Using SevenNet with SevenNet-0+D3(BJ), mean nearest-neighbour distance, formation energy and density were calculated for 9 crystals that contain arsenic. The table gives the results.

| crystal | structure | mean nearest-neighbour distance (Å) | formation energy (eV/atom) | density (g/cm³) |
|---|---|---|---|---|
| Al2Ga2Sb3As | Cm | 2.563 | -0.15 | 4.821 |
| Ga2In2SbAs3 | R3m | 2.550 | -0.16 | 5.490 |
| In2AsP | R3m | 2.567 | -0.17 | 5.196 |
| AlGaIn2As4 | R3m | 2.515 | -0.25 | 5.087 |
| ZnAl2SiAs4 | I-42m | 2.404 | -0.29 | 4.171 |
| Sb3As5O12 | P1 | 1.843 | -1.29 | 4.771 |
| Al2AsNO8 | P222 | 1.610 | -1.30 | 2.580 |
| Al2SbAsO8 | P222 | 1.802 | -1.66 | 3.508 |
| Al2AsPO8 | P222 | 1.683 | -2.00 | 2.769 |

At 5.490 g/cm³, the density of Ga2In2SbAs3 is the highest in the set, while Al2AsNO8 sits at the bottom with 2.580 g/cm³. The mean nearest-neighbour distance mostly follows the density: the higher the one, the larger the other, with some exceptions. Not every pair fits. Ga2In2SbAs3 has 5.490 g/cm³ for the density and Al2Ga2Sb3As has 4.821 g/cm³, but the mean nearest-neighbour distance of Ga2In2SbAs3 (2.550 Å) is smaller than that of Al2Ga2Sb3As (2.563 Å). For Al2Ga2Sb3As the density is 4.821 g/cm³ and for Sb3As5O12 it is 4.771 g/cm³, nearly equal. The mean nearest-neighbour distance, however, is 2.563 Å for Al2Ga2Sb3As and 1.843 Å for Sb3As5O12. Mean density: 3.407 g/cm³ for the 4 crystals that contain oxygen, 4.953 g/cm³ for all others.